Using UPET 0.3.1 at the PET-OMAD-S level, the surface energy and mean nearest-neighbour distance were worked out for 9 films that contain aluminium, as the table shows.

| crystal | crystal structure | film | surface energy (J/m²) | mean nearest-neighbour distance (Å) |
|---|---|---|---|---|
| Al5Ga(100) | C2/m | 18.1 Å | 1.055 | 2.83 |
| AlSb(11-20) | wurtzite | 10.9 Å | 0.560 | 2.64 |
| AlGa3Sb4(11-20) | P3m1 | 4.3 Å | 0.470 | 2.60 |
| Al3Ga2SbAs4(11-20) | R3m | 6.1 Å | 0.677 | 2.47 |
| Al3GaSb2P2(11-20) | R3m | 8.3 Å | 0.592 | 2.46 |
| AlGa2As3(100) | Imm2 | 4.0 Å | 0.599 | 2.41 |
| AlGa4P5(100) | I-4 | 13.1 Å | 1.250 | 2.36 |
| AlN(001) | rock salt | 8.1 Å | 1.504 | 2.01 |
| LiAlO2(001) | P4_12_12 | 4.7 Å | 1.684 | 1.73 |

The surface energy and the mean nearest-neighbour distance tended to move in opposite directions in this table. One exception was Al5Ga(100) compared with Al3GaSb2P2(11-20). Its surface energy was higher, at 1.055 J/m² versus 0.592 J/m², but its mean nearest-neighbour distance, at 2.83 Å, was larger than the 2.46 Å of Al3GaSb2P2(11-20). The 4 crystals that contain antimony had a mean surface energy of 0.575 J/m², the rest one of 1.218 J/m².